# Point defects in crystals that contain arsenic: maximum shift of a host atom and defect formation energy

This table covers 12 point defects in crystals that contain arsenic. Its columns give the maximum shift of a host atom and defect formation energy, computed with r2SCAN using the unnamed code.

| crystal | crystal structure | defect | max. shift of a host atom (Å) | defect formation energy (eV) |
|---|---|---|---|---|
| AlGa5As3P3 | Pm | F interstitial, cell of 25 atoms | 0.320 | -2.0 |
| AlAs | rock salt | As vacancy, cell of 53 atoms | 0.237 | 0.3 |
| Al2Ga4As5N | Pm | As-on-Ga antisite (site 1 of 4), cell of 24 atoms | 0.236 | 2.0 |
| Ga4In3Sb6As | Cm | In vacancy (site 3 of 3), cell of 27 atoms | 0.474 | 2.4 |
| In4SbAsP2 | Pmm2 | P-on-In antisite (next to 1 As, 2 P and 1 Sb), cell of 32 atoms | 0.219 | 2.5 |
| In6AsP5 | C222 | P interstitial, cell of 25 atoms | 1.116 | 2.9 |
| Al2In2Sb3As | Pm | Sb vacancy (site 3 of 6), cell of 31 atoms | 1.097 | 3.1 |
| GaInAs2 | R3m | In vacancy, cell of 27 atoms | 0.428 | 3.5 |
| Ga4AsP3 | Amm2 | P interstitial, cell of 33 atoms | 0.782 | 3.9 |
| Al3As2P | P3m1 | P vacancy, cell of 23 atoms | 0.459 | 4.5 |
| Nb8As3P5 | Cm | P-on-Nb antisite (site 7 of 8), cell of 32 atoms | 0.121 | 4.6 |
| Al5GaAs2P4 | P3m1 | P vacancy (site 4 of 4), cell of 35 atoms | 0.437 | 4.7 |

In the table, the P vacancy in Al5GaAs2P4 has the highest defect formation energy. That value is 4.7 eV. At the other end sits the F interstitial in AlGa5As3P3, with -2.0 eV. Put the defect formation energy next to the maximum shift of a host atom. No clear pattern shows up in this set. We treat the defects as neutral. Each energy assumes the atoms come from or go to the pure elements.